Crystals that contain phosphorus and their shear modulus and longitudinal speed of sound

Each row of the table is one of 14 crystals that contain phosphorus. The columns give the shear modulus and longitudinal speed of sound from PBEsol calculations. VASP 6.6.1 was used for all of them.

\begin{tabular}{lrr}
\hline
crystal & shear modulus (GPa) & longitudinal speed of sound (km/s) \\
\hline
Rb4ZnP2 (R-3m) & 7.70 & 2.980 \\
InPO4 (P3\_121) & 10.25 & 2.802 \\
NaMgP (P4/nmm) & 23.51 & 5.880 \\
Mg2SiPbP4 (I-4) & 26.64 & 5.220 \\
In4AsPN2 (P-42m) & 31.08 & 4.630 \\
Al2Ga2Sb3P (Pm) & 31.19 & 4.637 \\
Al4As3P (P-4m2) & 40.91 & 6.203 \\
Ga2InAsP2 (Cm) & 41.81 & 5.184 \\
AlGa2InAsP3 (Pm) & 42.24 & 5.599 \\
Na2SbPN4 (I-4) & 49.79 & 6.247 \\
Ga4AsP3 (Pm) & 49.95 & 5.737 \\
AlB2SbP2 (I-4m2) & 76.44 & 7.378 \\
GaB2P3 (I-4m2) & 101.01 & 8.591 \\
OsP4 (P2\_1/c) & 115.95 & 7.023 \\
\hline
\end{tabular}

The highest longitudinal speed of sound in the table is that of GaB2P3. The lowest is that of InPO4. The shear modulus and the longitudinal speed of sound tend to go together. A higher shear modulus mostly comes with a higher longitudinal speed of sound. Compare Ga2InAsP2 with NaMgP. The shear modulus of Ga2InAsP2 is higher, 41.81 GPa against 23.51 GPa. But the longitudinal speed of sound of Ga2InAsP2 is lower, 5.184 km/s against 5.880 km/s.